## Density of states near the Fermi level, maximum atomic spin moment and degree of spin polarisation near the Fermi level of crystals of space group Cmmm

This data set lists the density of states near the Fermi level, maximum atomic spin moment and degree of spin polarisation near the Fermi level of 12 crystals of space group Cmmm, all calculated with LDA in FLEUR. Before these calculations, all structures were relaxed with a different method, PBE.

| crystal | DOS within 0.2 eV of the Fermi level (states/eV per atom) | max. spin moment of an atom (μB) | degree of spin polarisation (%) |
|---|---|---|---|
| FeRu | 1.5 | 2.5 | 4.02 |
| Mn2AlB2 | 0.7 | 0.1 | 5.74 |
| Co2PtRh | 1.6 | 1.7 | 22.87 |
| Fe5Ni | 1.3 | 2.5 | 26.14 |
| VMnO4 | 0.5 | 2.4 | 31.96 |
| Fe2NiPt | 0.7 | 2.7 | 39.04 |
| AlCoCu2 | 0.8 | 1.2 | 46.08 |
| Ni3Pd | 1.7 | 0.7 | 61.15 |
| Co2NiPt | 1.2 | 1.7 | 67.70 |
| Co2PdPt | 1.3 | 1.8 | 68.57 |
| CoAg | 1.3 | 1.8 | 77.29 |
| TaVO4 | 0.6 | 1.6 | 89.75 |

In this table, the maximum atomic spin moment and the degree of spin polarisation near the Fermi level show no clear relation to each other. Among the crystals, 3 contain iron. Their mean degree of spin polarisation near the Fermi level is 23.07 %, compared with 52.35 % for the others. TaVO4 has the highest degree of spin polarisation near the Fermi level in this set, 89.75 %, while FeRu has the lowest, 4.02 %.